# Crystals of space group I-42d: lattice parameter c, band gap and effective hole mass

For 7 crystals of space group I-42d, the lattice parameter c, band gap and effective hole mass were calculated with WC in SIESTA, and the results are collected in the table. The band gaps given here come from WC, which usually gives smaller values than measurement.

| crystal | c (Å) | band gap (eV) | hole mass (mₑ) |
|---|---|---|---|
| MgGeN2 | 8.56 | 2.46 | 0.51 |
| ZnGeN2 | 8.79 | 1.64 | 0.39 |
| MgSiAs2 | 10.68 | 1.24 | 0.21 |
| AlInAs2 | 11.77 | 0.81 | 0.17 |
| MgGeAs2 | 11.18 | 0.52 | 0.11 |
| MgSnAs2 | 12.01 | 0.41 | 0.10 |
| InAlSb2 | 12.69 | 0.58 | 0.09 |

On the whole, the crystals whose lattice parameter c is larger are those whose effective hole mass is smaller. One counterexample is AlInAs2, whose lattice parameter c of 11.77 Å is larger than that of MgGeAs2 (11.18 Å), although its effective hole mass, 0.17 mₑ, is larger than the 0.11 mₑ of MgGeAs2. A steady fall in effective hole mass is seen in MgSiAs2 0.21 mₑ, MgGeAs2 0.11 mₑ, MgSnAs2 0.10 mₑ, where one element moves down its group and the rest stays unchanged. The 3 crystals that contain germanium have a mean effective hole mass of 0.34 mₑ, compared with 0.14 mₑ for the others.